What follows is a table of formation energy and transverse speed of sound for 8 crystals that contain cadmium, computed with SIESTA 5.4.2 at the RPBE level.

```
crystal             formation energy (eV/atom)  transverse speed of sound (km/s)
MgCd3 (P-6m2)                          −0.0336                             1.290
CdHgSeS (P3m1)                         −0.4622                             1.519
ZnCd2Te2S (P3m1)                       −0.4389                             1.608
Rb2CdHgF6 (Fm-3m)                      −2.4708                             1.950
Mg2Zn3Cd2Se7 (R3m)                     −0.8356                             2.047
MgZnCd2O4 (Pm)                         −1.5778                             2.283
BeCdSeS (P3m1)                         −0.4882                             2.288
TiCdSO2 (P4/mmm)                       −1.7476                             3.489
```

The transverse speed of sound is highest for TiCdSO2, with 3.489 km/s, and lowest for MgCd3, with 1.290 km/s. Looking at the formation energy and the transverse speed of sound side by side, one tends to fall as the other rises: a higher formation energy mostly comes with a lower transverse speed of sound. One departure from this trend is BeCdSeS: its formation energy of −0.4882 eV/atom is higher than that of Rb2CdHgF6 (−2.4708 eV/atom), yet its transverse speed of sound, 2.288 km/s, is higher than the 1.950 km/s of Rb2CdHgF6.